# Exercise on crystals of space group R-3c that contain oxygen: lattice parameter a, band gap and density

The table below lists the lattice parameter a, band gap and density of 11 crystals of space group R-3c that contain oxygen, all calculated with PBEsol in GPAW 26.7.0. Band gaps from PBEsol tend to come out smaller than measured values.

| crystal | a (Å) | band gap (eV) | density (g/cm³) |
|---|---|---|---|
| AlBO3 | 4.48 | 5.79 | 3.6 |
| GaBO3 | 4.61 | 3.91 | 4.9 |
| MgCO3 | 4.65 | 4.99 | 3.0 |
| Fe2O3 | 4.73 | 0.00 | 6.2 |
| ScBO3 | 4.76 | 4.25 | 3.5 |
| InBO3 | 4.85 | 2.90 | 5.5 |
| Cr2O3 | 4.85 | 1.40 | 5.4 |
| AgPO3 | 5.05 | 0.00 | 6.8 |
| WO3 | 5.37 | 0.58 | 7.0 |
| LaVO3 | 5.55 | 0.00 | 6.7 |
| TiBiO3 | 5.71 | 0.00 | 8.5 |

The lattice parameter a is largest for TiBiO3, at 5.71 Å, and smallest for AlBO3, at 4.48 Å. Crystals with a larger lattice parameter a mostly have a higher density as well, although this is a tendency rather than a strict rule. MgCO3 and AlBO3 go against this. The lattice parameter a is larger for MgCO3 (4.65 Å) than for AlBO3 (4.48 Å), whereas the density of MgCO3, 3.0 g/cm³, is lower than that of AlBO3, 3.6 g/cm³. Fe2O3 (4.73 Å) and ScBO3 (4.76 Å) are close in lattice parameter a, yet they stand well apart in density, at 6.2 g/cm³ and 3.5 g/cm³. In the series AlBO3 4.48 Å, GaBO3 4.61 Å, InBO3 4.85 Å, one element moves down its group of the periodic table, and the lattice parameter a rises at each step.